Listed below are 12 crystals that contain titanium together with their bulk modulus and elastic constant C33. These values were obtained from PET-MAD-S 1.6+D3(BJ) calculations in UPET. The mean atomic mass is not a calculated result. It follows directly from the chemical formula.

```
crystal,structure,mean atomic mass (u),bulk modulus (GPa),C33 (GPa)
TiSnO3,P4mm,42.91,63.4,45.06
TiSnSe3S,P3m1,72.59,39.2,47.93
NaLiTiMoO6,R3,26.97,99.5,194.71
TiSnSe4,P3m1,80.41,35.3,37.23
TiSn4Se2S8,P3m1,62.48,38.2,35.55
TiSiC2,R3m,24.99,188.0,375.69
Na2TiMoO6,R3,28.58,113.8,187.23
Rb4TiPtBr12,P-3m1,85.76,15.4,26.43
TiSi4C5,R3m,22.03,201.2,474.93
ZrHfTiS6,R3,56.66,40.5,43.06
TiSiC2,P6_3mc,24.99,186.7,271.56
Rb4TiPtCl12,P-3m1,56.12,17.4,28.57
```

- The data indicate that elastic constant C33 and bulk modulus tend to increase together. A higher elastic constant C33 is mostly accompanied by a higher bulk modulus.
- The tendency is not followed by TiSnSe3S and TiSnO3. Here TiSnSe3S has the higher elastic constant C33, 47.93 GPa compared with 45.06 GPa, while its bulk modulus of 39.2 GPa is lower than the value of 63.4 GPa for TiSnO3.
- At 201.2 GPa, the bulk modulus of TiSi4C5 is the highest in this set. That of Rb4TiPtBr12, at 15.4 GPa, is the lowest.